**Calculated volume per atom and density for crystals that contain tungsten**

The table below lists the volume per atom and density of 10 crystals that contain tungsten. All values were calculated with PBEsol in the unnamed code.

<table>
<tr><th>crystal</th><th>volume per atom (Å³)</th><th>density (g/cm³)</th></tr>
<tr><td>Ta2PtW (P4/mmm)</td><td>16.42</td><td>18.726</td></tr>
<tr><td>W7Mo (P-4m2)</td><td>15.89</td><td>18.066</td></tr>
<tr><td>W4Mo (R-3m)</td><td>15.62</td><td>17.676</td></tr>
<tr><td>CoNiW4 (R-3m)</td><td>15.46</td><td>15.267</td></tr>
<tr><td>Sr2CdWO6 (Imm2)</td><td>13.89</td><td>6.785</td></tr>
<tr><td>ReW3O12 (Pmm2)</td><td>13.65</td><td>7.067</td></tr>
<tr><td>V3W (P4/mmm)</td><td>13.63</td><td>10.257</td></tr>
<tr><td>Nb3Co6AgW3 (Cm)</td><td>13.34</td><td>12.369</td></tr>
<tr><td>WGeO5 (Amm2)</td><td>12.38</td><td>6.445</td></tr>
<tr><td>WMoC (P2_12_12)</td><td>12.25</td><td>13.187</td></tr>
</table>

The density and the volume per atom tend to go together here. In most cases, a crystal whose density is higher also has a volume per atom that is larger, although there can be exceptions. One exception is given by WMoC and Sr2CdWO6, with values of density of 13.187 g/cm³ and 6.785 g/cm³ and values of volume per atom of 12.25 Å³ and 13.89 Å³. Here the crystal with the higher density, WMoC, has the smaller volume per atom.

To find the density, we divide the mean atomic mass by the volume per atom. If the mass is given in u and the volume in Å³, we then multiply by 1.6605 to obtain g/cm³. Among these crystals, the volume per atom is largest for Ta2PtW, where it reaches 16.42 Å³. It is smallest for WMoC, at 12.25 Å³.